For each of 6 point defects in crystals that contain titanium, the density of states near the Fermi level and maximum atomic spin moment were calculated with r2SCAN in VASP and entered in the table below.

| crystal | crystal structure | defect | DOS within 0.4 eV of the Fermi level (states/eV per atom) | max. spin moment of an atom (μB) |
|---|---|---|---|---|
| TiAu2 | I4/mmm | Hf-doped, cell of 27 atoms | 0.491 | 0.55 |
| Ti8C5 | R-3m | Mn-doped, cell of 26 atoms | 0.464 | 3.23 |
| Ti4As3 | I-43d | Mn-doped, cell of 28 atoms | 0.711 | 3.74 |
| TiRu | CsCl type | 12.5% Mn | 0.425 | 3.83 |
| TiVO4 | P-42_1m | Bi-doped, cell of 24 atoms | 0.144 | 1.00 |
| TiH2 | fluorite | Mn-doped, cell of 24 atoms | 0.397 | 3.69 |

The highest density of states near the Fermi level belongs to Mn-doped Ti4As3 (0.711 states/eV per atom) and the lowest to Bi-doped TiVO4 (0.144 states/eV per atom). As far as this table goes, the maximum atomic spin moment does not follow the density of states near the Fermi level in any clear way.